Effective electron mass, formation energy and lattice parameter b of crystals of space group Pm that contain nitrogen

Below are effective electron mass, formation energy and lattice parameter b of 6 crystals of space group Pm that contain nitrogen, calculated with rSCAN using VASP. The column of mean atomic mass is taken from the formulas alone.

<table>
<tr><th>crystal</th><th>electron mass (mₑ)</th><th>formation energy (eV/atom)</th><th>b (Å)</th><th>mean atomic mass (u)</th></tr>
<tr><td>Al3Ga3In2N8</td><td>0.214</td><td>-0.85</td><td>3.23</td><td>39.5</td></tr>
<tr><td>ScAlGa2N4</td><td>0.288</td><td>-1.19</td><td>3.24</td><td>33.4</td></tr>
<tr><td>AlGaIn2N4</td><td>0.139</td><td>-0.55</td><td>3.33</td><td>47.8</td></tr>
<tr><td>ScAlIn2N4</td><td>0.243</td><td>-0.91</td><td>3.41</td><td>44.7</td></tr>
<tr><td>ScGaIn2N4</td><td>0.190</td><td>-0.66</td><td>3.44</td><td>50.0</td></tr>
<tr><td>YGaIn2N4</td><td>0.142</td><td>-0.62</td><td>3.51</td><td>55.5</td></tr>
</table>

The largest lattice parameter b in the table belongs to YGaIn2N4, at 3.51 Å, and the smallest to Al3Ga3In2N8, at 3.23 Å. As a rule, the entries with a higher mean atomic mass are also those with a larger lattice parameter b. Compare Al3Ga3In2N8 with ScAlGa2N4. Al3Ga3In2N8 has the higher mean atomic mass, 39.5 u against 33.4 u, and still its lattice parameter b of 3.23 Å is smaller than the 3.24 Å of ScAlGa2N4.